Calculated minimum optical phonon frequency, formation energy and maximum zone-centre phonon frequency without LO shift for crystals of four elements

Here are 10 crystals of four elements together with their minimum optical phonon frequency, formation energy and maximum zone-centre phonon frequency without LO shift. These values are calculated, not measured: the method is SevenNet-l3i5+D3(BJ), and the program is SevenNet.

| crystal | structure | min. optical phonon at Γ (cm⁻¹) | formation energy (eV/atom) | max. phonon at Γ, no LO shift (cm⁻¹) |
|---|---|---|---|---|
| Sc2AlGaO6 | Cm | 67.7 | −2.96 | 740 |
| BaMgTi2O6 | R3m | −171.6 | −2.92 | 815 |
| HfSi2GeO8 | I-4m2 | −109.5 | −2.56 | 1068 |
| Sr2TiPbO6 | I4/m | −74.8 | −2.50 | 726 |
| Zr2TiPb3O9 | Amm2 | −156.3 | −2.43 | 758 |
| HfZn2SnO6 | R3 | 79.7 | −2.15 | 713 |
| TiPtSe2S2 | Pm | 45.4 | −0.83 | 315 |
| Zn7HgSe2S6 | Cm | 25.3 | −0.72 | 328 |
| PtSn2Se2S4 | C2/m | 49.2 | −0.46 | 306 |
| Li2AlGaGe2 | R3m | 74.9 | −0.32 | 348 |

- If we sort by formation energy, Li2AlGaGe2 comes out on top with −0.32 eV/atom and Sc2AlGaO6 ends up last with −2.96 eV/atom.
- Now compare maximum zone-centre phonon frequency without LO shift with formation energy. On the whole, the crystals with a higher maximum zone-centre phonon frequency without LO shift are the ones whose formation energy is lower.
- An exception appears with HfSi2GeO8 and Sc2AlGaO6. Although HfSi2GeO8 has the higher maximum zone-centre phonon frequency without LO shift (1068 cm⁻¹ against 740 cm⁻¹), its formation energy of −2.56 eV/atom is higher than the −2.96 eV/atom of Sc2AlGaO6.
- The same kind of exception turns up again for Li2AlGaGe2 and TiPtSe2S2. Here Li2AlGaGe2 has the higher maximum zone-centre phonon frequency without LO shift, 348 cm⁻¹ against 315 cm⁻¹ for TiPtSe2S2, yet its formation energy of −0.32 eV/atom is higher than the −0.83 eV/atom found for TiPtSe2S2.
- If we pick out the 6 crystals that contain oxygen, their mean formation energy is −2.59 eV/atom, compared with −0.58 eV/atom for the remaining ones.

Look at the signs in the phonon table. Any negative entry is how an imaginary frequency is written, and an imaginary frequency tells us the structure is not stable in this form.